Below, 9 films that contain gallium are listed together with their band gap and ionisation energy. All values were computed in GPAW 26.7.0 with PBE0@PBE. The calculations were performed on structures relaxed beforehand with PBE.

```
crystal           crystal structure    film  band gap (eV)  ionisation energy (eV)
AlGaO3(100)                    C2/m   5.9 Å            5.5                   8.571
Ga2O3(100)                     C2/m   6.1 Å            4.5                   8.801
NaGaSe2(101)                 I4/mcm   9.9 Å            3.5                   6.384
AgGaS2(110)                   I-42d   8.2 Å            3.4                   7.205
GaP(110)                zinc blende   3.9 Å            3.3                   6.419
GaInN2(110)                   I-42d   3.4 Å            3.1                   6.731
Al2Ga2InAs5(010)                 Cm   8.2 Å            2.5                   5.880
GaIn2N3(100)                 Cmc2_1  15.6 Å            1.8                   6.253
TaGaC2(11-20)                   R3m   5.2 Å            1.4                   4.642
```

A larger band gap is, for most entries, accompanied by a higher ionisation energy. This does not apply to every pair. NaGaSe2(101) has a larger band gap than GaInN2(110) (3.5 eV and 3.1 eV) and nevertheless a lower ionisation energy (6.384 eV and 6.731 eV).

The band gap ranges from 1.4 eV for TaGaC2(11-20) to 5.5 eV for AlGaO3(100). Averaged over the 3 crystals that contain indium, the band gap is 2.5 eV. For the remaining crystals the mean is 3.6 eV.